## Effective hole mass and effective electron mass of crystals that contain sulfur

SIESTA calculations at the optB88-vdW level gave the effective hole mass and effective electron mass of 6 crystals that contain sulfur shown in the table. All structures used here had previously been relaxed with PBE+D3(BJ). Unlike the other columns, the mean atomic mass is not calculated but taken from the formula.

```json
[
  {"crystal": "SbAsSeSI2 (Pm)", "hole mass (mₑ)": 1.02, "electron mass (mₑ)": 0.3, "mean atomic mass (u)": 94},
  {"crystal": "As2SeSI2 (Pmn2_1)", "hole mass (mₑ)": 0.65, "electron mass (mₑ)": 0.2, "mean atomic mass (u)": 86},
  {"crystal": "Ga4TeSeS2 (P3m1)", "hole mass (mₑ)": 0.26, "electron mass (mₑ)": 0.1, "mean atomic mass (u)": 69},
  {"crystal": "HfS3 (P2_1/m)", "hole mass (mₑ)": 0.66, "electron mass (mₑ)": 0.6, "mean atomic mass (u)": 69},
  {"crystal": "AlGaSeS (P3m1)", "hole mass (mₑ)": 0.40, "electron mass (mₑ)": 0.6, "mean atomic mass (u)": 52},
  {"crystal": "CuH4C5SN3 (P2_1)", "hole mass (mₑ)": 1.26, "electron mass (mₑ)": 6.1, "mean atomic mass (u)": 14}
]
```

With 1.26 mₑ, CuH4C5SN3 has the largest effective hole mass in the table, while Ga4TeSeS2 has the smallest, 0.26 mₑ. For most crystals in the table, a larger effective electron mass corresponds to a larger effective hole mass. One exception is AlGaSeS. Its effective electron mass is larger than that of SbAsSeSI2 (0.6 mₑ against 0.3 mₑ), but its effective hole mass, 0.40 mₑ, is smaller than that of SbAsSeSI2, 1.02 mₑ. It should be kept in mind that these calculations do not establish whether each crystal can be made, and some are known only on paper.